**Calculated surface energy and mean nearest-neighbour distance of films that contain zinc**

In this example we consider 14 films that contain zinc. For each of them the surface energy and mean nearest-neighbour distance were calculated at the PET-OMAD-S level using UPET, and the results are collected in the following table.

| crystal | crystal structure | film | surface energy (J/m²) | mean nearest-neighbour distance (Å) |
|---|---|---|---|---|
| ZnPbS2(010) | Cm | 3.7 Å | 0.1 | 2.36 |
| ZnCdTe2(11-20) | P3m1 | 6.8 Å | 0.2 | 2.64 |
| Zn3Hg2SeS4(010) | Imm2 | 7.9 Å | 0.3 | 2.34 |
| MgZnSe2(11-20) | P3m1 | 4.1 Å | 0.3 | 2.41 |
| Mg2Zn2SeS3(11-20) | P3m1 | 3.9 Å | 0.4 | 2.32 |
| Zn2SeS(010) | Cm | 9.7 Å | 0.4 | 2.31 |
| ZnS(10-10) | wurtzite | 6.7 Å | 0.4 | 2.24 |
| ZnO(001) | rock salt | 10.8 Å | 0.7 | 2.12 |
| ZnSnAsP(010) | Cc | 8.2 Å | 0.7 | 2.41 |
| LiZn(111) | Fd-3m | 14.0 Å | 0.7 | 2.57 |
| MgZnO2(110) | P4/mmm | 4.2 Å | 0.8 | 2.11 |
| Mg2Zn(101) | I4/mmm | 6.2 Å | 0.9 | 2.68 |
| Ti2ZnSn(110) | Pmmm | 4.7 Å | 1.3 | 2.72 |
| MgZn2CdO4(010) | Amm2 | 11.8 Å | 2.4 | 1.94 |

We find no clear connection between mean nearest-neighbour distance and surface energy among these crystals. Among these crystals, the mean nearest-neighbour distance is largest for Ti2ZnSn(110) and smallest for MgZn2CdO4(010), with values of 2.72 Å and 1.94 Å respectively.